What follows is a table of 15 crystals that contain yttrium with their mean nearest-neighbour distance and band gap, each value calculated with PBE in VASP.

```
crystal      structure  mean nearest-neighbour distance (Å)  band gap (eV)
La2LuYO6        P2_1/c                                 2.25            4.5
La5YO9              R3                                 2.38            3.9
YAgO2         P6_3/mmc                                 2.13            2.5
LaY2TiO6          P3m1                                 2.24            0.0
YAl3O6              Pm                                 1.86            3.5
Y3ZnTlAs4        P-43m                                 2.73            1.0
YSc2AlIn2N6         C2                                 2.19            1.6
LiYSO             P3m1                                 2.19            2.2
K2NaYF6          Fm-3m                                 2.37            6.3
Y2SiO5            Cmcm                                 1.92            3.7
LaLu2YO6            Pm                                 2.25            3.5
Li6LaYP4          P2/m                                 2.58            0.4
YSe          rock salt                                 2.89            0.0
YAuO2         P6_3/mmc                                 2.10            2.8
YAl3PN3             Cm                                 1.99            1.2
```

The mean nearest-neighbour distance ranges from 1.86 Å for YAl3O6 up to 2.89 Å for YSe. The mean nearest-neighbour distance and the band gap do not seem to be connected in any obvious way here. For LaY2TiO6 and LaLu2YO6 the mean nearest-neighbour distance is nearly the same, 2.24 Å against 2.25 Å, whereas the band gap differs markedly, 0.0 eV against 3.5 eV.

Calculations with PBE usually underestimate band gaps compared with measurements.